Minimum direct gaps of crystals of space group Pmn2_1

Calculated with G0W0@PBE in VASP: minimum direct gaps of 8 crystals of space group Pmn2_1. The crystal structures were relaxed beforehand with PBE. Unlike the other columns, the mean atomic mass needs no calculation. The formula fixes it.

| crystal | mean atomic mass (u) | minimum direct gap (eV) |
|---|---|---|
| RuAsP | 69.0 | 1.197 |
| GaInP2 | 61.6 | 1.426 |
| Al2SeS | 41.2 | 2.672 |
| InHO2 | 37.0 | 3.000 |
| ZrGeO4 | 38.0 | 3.367 |
| AuHO2 | 57.5 | 3.584 |
| GaAlN2 | 31.2 | 4.096 |
| AlHO2 | 15.0 | 8.357 |

Crystals with a higher mean atomic mass mostly have a smaller minimum direct gap. AuHO2 and InHO2 go against this. AuHO2 has the higher mean atomic mass (57.5 u against 37.0 u), yet its minimum direct gap is larger: 3.584 eV against 3.000 eV. Split the table into the 3 crystals that contain aluminium and the rest. The mean minimum direct gap is 5.042 eV in the first group and 2.515 eV in the second.